# Band gap and effective hole mass for crystals that contain indium

The band gap and effective hole mass below were calculated for 6 crystals that contain indium with r2SCAN, using VASP 6.6.1. The geometries come from an earlier relaxation with PBEsol. The mean atomic mass is not a calculated result. It follows from the formula.

\begin{tabular}{lrrr}
\hline
crystal & band gap (eV) & hole mass (mₑ) & mean atomic mass (u) \\
\hline
NaInGeF6 (F-43m) & 4.415 & 1.562 & 36 \\
Cs2AlInH6 (Fm-3m) & 0.669 & 0.262 & 41 \\
YSc2In2N5 (R3m) & 1.643 & 0.429 & 48 \\
ScInCdO4 (R3m) & 1.713 & 2.137 & 48 \\
Y2ScInN4 (R3m) & 1.242 & 0.445 & 49 \\
NbInPb2O6 (P4/mmm) & 1.184 & 0.670 & 72 \\
\hline
\end{tabular}

The largest band gap belongs to NaInGeF6 (4.415 eV), the smallest to Cs2AlInH6 (0.669 eV). A larger band gap tends to go with a larger effective hole mass. YSc2In2N5 and NbInPb2O6 break the pattern. The band gap of YSc2In2N5 is larger (1.643 eV against 1.184 eV), but its effective hole mass is smaller (0.429 mₑ against 0.670 mₑ). Some of these crystals exist only on paper, and calculations like these do not show which can be made.